Calculations with PET-OMAD-S+D3(BJ) in UPET gave the density and lattice parameter a for 7 crystals of space group R3m that contain carbon, which are tabulated below.

| crystal | density (g/cm³) | a (Å) |
|---|---|---|
| TiSiC2 | 3.644 | 3.148 |
| Si7SnC8 | 3.953 | 3.120 |
| Si4GeC5 | 3.888 | 3.090 |
| ZrSiC2 | 4.598 | 3.276 |
| Si4SnC5 | 4.317 | 3.152 |
| HfSiC2 | 7.487 | 3.266 |
| SiC | 3.274 | 3.062 |

The largest lattice parameter a in the table was found for ZrSiC2, at 3.276 Å, and the smallest for SiC, at 3.062 Å. The data showed a general tendency for the lattice parameter a to be larger where the density was higher. The comparison of Si7SnC8 with TiSiC2 ran counter to this: a density of 3.953 g/cm³ against 3.644 g/cm³ came with a lattice parameter a of 3.120 Å against 3.148 Å, so the lattice parameter a of Si7SnC8 was smaller. In the series TiSiC2 3.148 Å, ZrSiC2 3.276 Å, HfSiC2 3.266 Å, where only one element changed down its group, the lattice parameter a rose at some steps and fell at others.